### Crystals of the CsCl type: Young's modulus and Poisson's ratio

For 15 crystals of the CsCl type, the table gives the Young's modulus and Poisson's ratio that PET-OMat-S calculations in UPET 0.3.1 yield.

```
crystal	Young's modulus (GPa)	Poisson's ratio
ZrRu	211.1	0.3050
ScRu	120.2	0.3536
TaNb	52.7	0.4504
ZrPt	32.3	0.4663
FeRh	136.9	0.3792
BePd	163.7	0.3403
NbMo	153.8	0.3786
TiCu	100.4	0.3634
InPt	74.4	0.4060
YHg	69.0	0.3165
FeRu	235.0	0.2861
CuPd	121.0	0.3661
ZnAg	56.7	0.3895
MnRu	271.1	0.2994
AlPt	88.6	0.4187
```

Crystals with a higher Poisson's ratio mostly have a lower Young's modulus. FeRh runs against this tendency: its Poisson's ratio is higher than that of YHg (0.3792 against 0.3165), yet its Young's modulus is higher (136.9 GPa against 69.0 GPa). Compare NbMo with ScRu as well. Here the higher Poisson's ratio belongs to NbMo (0.3786, while ScRu has 0.3536), and still NbMo shows a higher Young's modulus, namely 153.8 GPa against 120.2 GPa. If we average over the 3 crystals that contain platinum, we obtain a Poisson's ratio of 0.4303. The remaining crystals give 0.3523. Of all entries, ZrPt has the highest Poisson's ratio, at 0.4663, and FeRu the lowest Poisson's ratio, at 0.2861.